### Computed maximum atomic spin moment, distance to the site's neighbours and change in volume per atom for point defects in crystals that contain gallium

This entry collects 12 point defects in crystals that contain gallium. For each one I list the maximum atomic spin moment, distance to the site's neighbours and change in volume per atom, calculated in VASP 6.6.1 at the PBEsol level.

| crystal | crystal structure | defect | max. spin moment of an atom (μB) | mean distance to neighbours (Å) | change in volume (%) |
|---|---|---|---|---|---|
| GaN | Cmc2_1 | 25% Eu, −1.2% biaxial strain in the (11-20) plane | 6.054 | 2.1798 | 10.67 |
| Ga3SbS4 | I4/mmm | Mn-doped, cell of 32 atoms | 3.676 | 2.5011 | -3.17 |
| GaAs | wurtzite | 5.56% Fe | 2.536 | 2.3352 | -0.79 |
| Al3GaAs2P2 | Cm | Ti-doped, cell of 32 atoms | 0.716 | 2.4356 | 0.55 |
| ScAlGa2N4 | P-42m | 12.5% C | 0.346 | 2.0204 | 1.50 |
| Al3GaO6 | R3 | 8.33% Zr | 0.319 | 2.1138 | 3.56 |
| AlGaO3 | R32 | Ge-doped, cell of 40 atoms | 0.309 | 2.0715 | 1.19 |
| GaAl3N4 | P-43m | 25% C | 0.293 | 1.9631 | 4.29 |
| Al5GaN6 | P31m | 16.7% C | 0.279 | 1.9748 | 3.01 |
| GaHO2 | Pmn2_1 | Mg-doped, cell of 32 atoms | 0.145 | 2.0658 | 1.20 |
| GaNi6Si | P4/mmm | Pt-doped, cell of 32 atoms | 0.138 | 2.5618 | 1.71 |
| GaInO3 | R3c | 12.5% Cd | 0.097 | 2.2587 | 0.27 |

Of all rows, GaN with 25% Eu shows the largest maximum atomic spin moment, at 6.054 μB. The smallest maximum atomic spin moment belongs to GaInO3 with 12.5% Cd, at 0.097 μB. I find no clear relation between the maximum atomic spin moment and the distance to the site's neighbours in this table. I split the table: the 6 crystals that contain aluminium average 0.377 μB in maximum atomic spin moment, the remaining ones 2.108 μB.